**Minimum direct gap, ionisation energy and electron affinity, computed for films that contain sodium**

Here are 17 films that contain sodium, and for each one we've got the minimum direct gap, ionisation energy and electron affinity, computed with HSE06@PBE using GPAW 26.7.0. The atomic positions and cells were relaxed with PBE first.

| crystal | crystal structure | film | minimum direct gap (eV) | ionisation energy (eV) | electron affinity (eV) |
|---|---|---|---|---|---|
| Na2SO4(001) | Fddd | 15.6 Å | 6.5 | 8.4 | 1.876 |
| NaC(110) | I4_1/acd | 4.8 Å | 4.8 | 5.6 | 0.789 |
| Na4H3F(110) | P4/mmm | 4.8 Å | 4.2 | 5.0 | 0.884 |
| CsNa2BO3(100) | Pmmn | 14.7 Å | 3.8 | 5.5 | 1.793 |
| NaS2(110) | I-42d | 3.4 Å | 3.4 | 6.0 | 2.512 |
| NaYO2(11-20) | R-3m | 5.1 Å | 3.3 | 5.1 | 1.736 |
| Na2S(110) | antifluorite | 9.3 Å | 3.3 | 5.3 | 2.121 |
| Na2Te(110) | antifluorite | 12.9 Å | 2.8 | 5.2 | 2.483 |
| Na3AsS4(001) | P-42_1c | 18.0 Å | 2.7 | 6.6 | 3.916 |
| NaLaSeO(11-20) | R3m | 10.0 Å | 2.6 | 4.8 | 2.159 |
| KNa2AuO2(001) | Pnnm | 5.9 Å | 2.3 | 4.4 | 2.074 |
| Na2LiGaAs2(110) | Cmce | 4.6 Å | 1.7 | 4.2 | 2.784 |
| NaAlAsI(110) | Fmmm | 5.9 Å | 1.5 | 4.9 | 3.483 |
| NaSbSeS(11-20) | R3m | 6.1 Å | 1.4 | 5.1 | 3.838 |
| NaAgSe(110) | – | 10 Å, Ag at the surface | 1.3 | 6.2 | 4.829 |
| Na3Li3Sb2(11-20) | P3m1 | 10.1 Å | 1.3 | 3.7 | 2.464 |
| NaSb(001) | P2_1/c | 16.7 Å | 1.2 | 3.8 | 2.609 |

The range of minimum direct gap runs from 1.2 eV for NaSb(001) up to 6.5 eV for Na2SO4(001). Crystals with a larger minimum direct gap mostly have a smaller electron affinity. One exception is Na3AsS4(001) against Na3Li3Sb2(11-20): Na3AsS4(001) has the larger minimum direct gap (2.7 eV versus 1.3 eV), but its electron affinity is larger, 3.916 eV versus 2.464 eV.